This table collects heat capacity at 300 K and lattice parameter a for 11 crystals of space group P2_13, each calculated with PBEsol in VASP.

```
crystal  isobaric heat capacity at 300 K (J/(K·mol of atoms))  a (Å)
TiSO                                                    20.29   5.37
ZrSO                                                    20.70   5.68
HfSO                                                    20.72   5.63
RuSi                                                    21.59   4.69
CoAsS                                                   21.74   5.50
IrAsSe                                                  23.12   5.94
AlPt                                                    23.21   4.87
PdAsS                                                   23.51   5.93
PdAsSe                                                  24.18   6.08
PdBiSe                                                  24.74   6.43
PtBiSe                                                  24.76   6.45
```

- On the whole, lattice parameter a follows heat capacity at 300 K: where the heat capacity at 300 K is higher, the lattice parameter a tends to be larger.
- Compare AlPt with ZrSO. AlPt has the higher heat capacity at 300 K, 23.21 J/(K·mol of atoms) against 20.70 J/(K·mol of atoms), and still its lattice parameter a of 4.87 Å is smaller than the 5.68 Å of ZrSO.
- Another case runs against the tendency. The heat capacity at 300 K of RuSi (21.59 J/(K·mol of atoms)) is higher than that of TiSO (20.29 J/(K·mol of atoms)), whereas the lattice parameter a of RuSi (4.69 Å) is smaller than the lattice parameter a of TiSO (5.37 Å).